Ionisation energy, band gap and electron affinity computed for films that contain nitrogen

Listed below are 9 films that contain nitrogen together with their ionisation energy, band gap and electron affinity. All values were obtained from rSCAN calculations performed in VASP 6.6.1. Structural relaxation was carried out separately, with PBEsol, before the properties were computed.

```
crystal              crystal structure                     film  ionisation energy (eV)  band gap (eV)  electron affinity (eV)
ScAlN2(11-20)                     R-3m                    9.1 Å                    3.96           1.28                    2.68
ScInN2(110)                     P4/mmm                    9.1 Å                    3.96           0.43                    3.53
Sc2Ga5In3N10(11-20)                  –   8 Å, Sc at the surface                    4.56           1.71                    2.85
GaAlN2(110)                     P4/mmm                    4.1 Å                    4.61           1.47                    3.14
Ga5In3Bi2N10(11-20)                  –   8 Å, Bi at the surface                    4.91           1.75                    3.16
GaInN2(11-20)                        –   8 Å, In at the surface                    5.64           1.03                    4.61
AlN(10-10)                    wurtzite                   13.5 Å                    5.93           3.13                    2.79
Al5Ga2N7(110)                        –  11 Å, Ga at the surface                    6.27           2.85                    3.42
BN(110)                    zinc blende                    5.1 Å                    6.81           3.14                    3.66
```

- As a tendency, the ionisation energy is higher for crystals whose band gap is larger.
- Sc2Ga5In3N10(11-20) and GaInN2(11-20) run against the tendency: with a band gap of 1.71 eV against 1.03 eV, Sc2Ga5In3N10(11-20) has the larger band gap, whereas its ionisation energy, 4.56 eV against 5.64 eV, is lower.
- Within the table, the band gap is largest for BN(110), at 3.14 eV, and smallest for ScInN2(110), at 0.43 eV.
- Separating the 4 crystals that contain indium from the others gives mean values of the band gap of 1.23 eV and 2.37 eV, respectively.